In the table, 15 crystals that contain carbon are given with their formation energy and volume per atom, which were obtained from LDA calculations in VASP.

| crystal | formation energy (eV/atom) | volume per atom (Å³) |
|---|---|---|
| AlAgC2O6 (R-3) | -1.8978 | 9.7 |
| TiTa3C4 (P3m1) | -0.0576 | 13.3 |
| Ti2CN (R-3m) | -1.5911 | 9.4 |
| Hf4CN (I-4m2) | -1.1051 | 15.3 |
| TiTaAlC (P6_3mc) | -0.7117 | 13.6 |
| Ge7C (P3m1) | 0.3614 | 19.8 |
| Ti5TaSi2C4 (P-3m1) | -0.9095 | 11.7 |
| Ti4TaC5 (I4/mmm) | -0.9008 | 10.0 |
| HfNb2C (P6_3/mmc) | -0.2865 | 15.6 |
| TaCrWC (P-3m1) | 0.0716 | 12.6 |
| SiCO4 (Cmmm) | -1.3650 | 7.0 |
| NbSbC2 (R3m) | 0.7770 | 18.1 |
| TiSiC2 (P-4m2) | -0.0977 | 11.4 |
| Hf2CN (P-3m1) | -1.4865 | 11.6 |
| BaGeCO (P3m1) | -0.7321 | 16.8 |

- A tendency can be seen for the volume per atom to be larger in crystals whose formation energy is higher.
- This does not hold for every pair. TiSiC2 has a higher formation energy than Hf4CN (-0.0977 eV/atom against -1.1051 eV/atom), but a smaller volume per atom (11.4 Å³ against 15.3 Å³).
- The volume per atom of Ge7C, 19.8 Å³, is the largest value in the table. At the other end, 7.0 Å³ is obtained for SiCO4.
- The 3 crystals that contain silicon have a mean volume per atom of 10.0 Å³, the others one of 13.8 Å³.